For 12 crystals that contain carbon, the formation energies given here were computed with PBEsol, using VASP 6.6.1. The mean atomic mass in the table is not a calculated result but follows directly from the chemical formula.

| crystal | mean atomic mass (u) | formation energy (eV/atom) |
|---|---|---|
| Cd6PtRuC2 (P4/mmm) | 99 | 0.982 |
| Zn2Si2C3 (R3m) | 32 | 0.439 |
| CaMgC4 (Cmmm) | 19 | 0.304 |
| Nb2Si4Ge3C3 (P3m1) | 46 | 0.195 |
| Si2Ge4Sn3C (Imm2) | 71 | 0.184 |
| Si4GeC3 (Pm) | 28 | 0.075 |
| Zr4Sb4C (I4/mmm) | 96 | 0.036 |
| TiC (R3m) | 30 | 0.035 |
| W2C (P-31m) | 127 | −0.071 |
| TaVC2 (Imm2) | 64 | −0.170 |
| AlInCO (P3m1) | 42 | −0.444 |
| Hf6NbC4N3 (R3m) | 90 | −1.352 |

No crystal here exceeds Cd6PtRuC2 in formation energy, and none falls below Hf6NbC4N3, whose value of −1.352 eV/atom compares with 0.982 eV/atom for Cd6PtRuC2. Within this table there is no discernible connection between the mean atomic mass and the formation energy.